For 13 point defects in crystals that contain arsenic, distance to the site's neighbours, maximum gap near the Fermi level and change in volume per atom were calculated with PBE, using GPAW 26.7.0. The table gives the results.

| crystal | crystal structure | defect | mean distance to neighbours (Å) | max. gap near the Fermi level (eV) | change in volume (%) |
|---|---|---|---|---|---|
| FeAs2 | Pnnm | 6.25% P | 2.34 | 0.250 | -1.047 |
| BAs | wurtzite | S-doped, −2% biaxial strain in the (0001) plane, cell of 36 atoms | 2.00 | 1.043 | -0.716 |
| B6As | R-3m | 4.17% C | 1.79 | 2.465 | -0.463 |
| Al4Ga3As7 | R3m | Zn-doped, cell of 42 atoms | 2.47 | 0.606 | -0.185 |
| GaAs | wurtzite | Al-doped, cell of 48 atoms | 2.48 | 0.214 | -0.072 |
| AlGa2As3 | Imm2 | 6.67% Si | 2.43 | 0.660 | -0.066 |
| AlInAs2 | P-4m2 | 6.25% Si | 2.52 | 0.480 | -0.062 |
| Al4GaSbAs4 | R3m | Ge-doped, cell of 30 atoms | 2.47 | 0.282 | 0.086 |
| AlInAsP | P3m1 | Ge-doped, cell of 36 atoms | 2.51 | 0.636 | 0.534 |
| NaMnAs | P4/nmm | Zn-doped, cell of 24 atoms | 2.59 | 0.342 | 0.693 |
| GaAlAs2 | R3m | Te-doped, cell of 28 atoms | 2.72 | 0.640 | 2.730 |
| BaCa2AsP | P4mm | Te-doped, cell of 30 atoms | 3.11 | 1.625 | 2.898 |
| K2AgAs | Cmcm | 25% Sn | 2.72 | 0.571 | 4.885 |

The change in volume per atom ranges from -1.047 % for FeAs2 with 6.25% P to 4.885 % for K2AgAs with 25% Sn. Crystals with a larger distance to the site's neighbours mostly have a larger change in volume per atom as well. Against the trend, FeAs2 with 6.25% P has a larger distance to the site's neighbours than B6As with 4.17% C, 2.34 Å against 1.79 Å, and a change in volume per atom that is smaller, -1.047 % against -0.463 %.